We calculated the density, mean nearest-neighbour distance and formation energy of 9 crystals of three elements with PBE, using Quantum ESPRESSO, and collected the results in the table.

| crystal | structure | density (g/cm³) | mean nearest-neighbour distance (Å) | formation energy (eV/atom) |
|---|---|---|---|---|
| HfW2N3 | P-3m1 | 15.2 | 2.1829 | -0.42 |
| TaAgO3 | R-3c | 9.0 | 2.0953 | -1.98 |
| Au2Ge2Te5 | P-3m1 | 8.3 | 2.9208 | -0.04 |
| YIn3N4 | R-3m | 7.6 | 2.3747 | -0.21 |
| Bi2SiO5 | Cmc2_1 | 7.5 | 1.9164 | -1.83 |
| Ti2FeMo | P2/m | 7.1 | 2.5674 | -0.05 |
| TaRuS4 | P2_1/c | 6.7 | 2.3856 | -0.49 |
| Ga2InN3 | Cm | 6.3 | 1.9993 | -0.22 |
| Al2InSb3 | P3m1 | 4.6 | 2.7163 | -0.14 |

There is a clear tendency in the table. Crystals whose formation energy is higher usually have a mean nearest-neighbour distance that is larger. TaRuS4 and Ga2InN3 break the rule: Ga2InN3 has a higher formation energy (-0.22 eV/atom against -0.49 eV/atom) and still a smaller mean nearest-neighbour distance (1.9993 Å against 2.3856 Å). Au2Ge2Te5 has the largest mean nearest-neighbour distance, 2.9208 Å, and Bi2SiO5 the smallest, 1.9164 Å.